# Table of volume per atom and formation energy for crystals of space group P4/mmm

The following table gives calculated volume per atom and formation energy for 10 crystals of space group P4/mmm. The calculations used PBEsol as implemented in VASP. The mean atomic mass is not a calculated result but follows directly from the chemical formula.

```
crystal,mean atomic mass (u),volume per atom (Å³),formation energy (eV/atom)
NaLaTa2O7,57.8,14.84,-2.9320
La2AlNiO6,45.9,10.77,-2.8570
Nd2CrFeO6,49.2,10.81,-2.5473
KNb4O5F,46.3,12.99,-2.4410
Ba2RuSnO6,59.0,13.40,-2.0572
MgCdO2,42.2,11.59,-1.8147
BaCa2BiN,88.1,26.80,-0.9214
CdCoO2,50.8,11.34,-0.6230
MnZnTe2,93.9,22.59,-0.0730
AgBiTe2,143.0,28.65,-0.0294
```

AgBiTe2 shows the largest volume per atom in the table (28.65 Å³), while La2AlNiO6 shows the smallest volume per atom (10.77 Å³). In most pairs of crystals, the one whose volume per atom is larger also has the higher mean atomic mass. One departure from the trend concerns KNb4O5F and CdCoO2. The volume per atom is 12.99 Å³ for KNb4O5F and 11.34 Å³ for CdCoO2, while the mean atomic mass is 46.3 u and 50.8 u respectively, so the mean atomic mass of KNb4O5F is lower.